Table of band gap and effective electron mass for crystals that contain aluminium

For 12 crystals that contain aluminium, the band gap and effective electron mass were calculated in VASP with PBEsol, and the table collects the results. Structural relaxation had been done separately, with PBE. Some of these crystals exist only on paper, and the calculations did not show whether all of them can be made.

| crystal | structure | band gap (eV) | electron mass (mₑ) |
|---|---|---|---|
| YScAlN3 | Cc | 2.24 | 0.88 |
| LaLuAl2O6 | I-42m | 3.78 | 0.73 |
| LiHf2AlO6 | Pmm2 | 2.13 | 0.49 |
| LaAl2BiO6 | P4_2/mcm | 2.68 | 0.46 |
| LuAl3O6 | R3 | 4.70 | 0.37 |
| YAl2InN4 | P-42m | 1.22 | 0.21 |
| AlGaIn2O6 | R3 | 1.91 | 0.21 |
| YAl2InN4 | Pm | 1.02 | 0.20 |
| AlGaSe3 | Cc | 1.19 | 0.17 |
| K2NaAlAsP | Ima2 | 1.16 | 0.17 |
| Al5GaInAs6P | Cm | 1.07 | 0.08 |
| AlGa4As5 | I-4m2 | 0.39 | 0.03 |

- Crystals with a larger band gap mostly had a larger effective electron mass as well.
- One exception was LuAl3O6: its band gap was larger than that of YScAlN3 (4.70 eV against 2.24 eV), yet its effective electron mass was smaller (0.37 mₑ against 0.88 mₑ).
- The smallest effective electron mass in the table belonged to AlGa4As5 (0.03 mₑ), the largest to YScAlN3 (0.88 mₑ).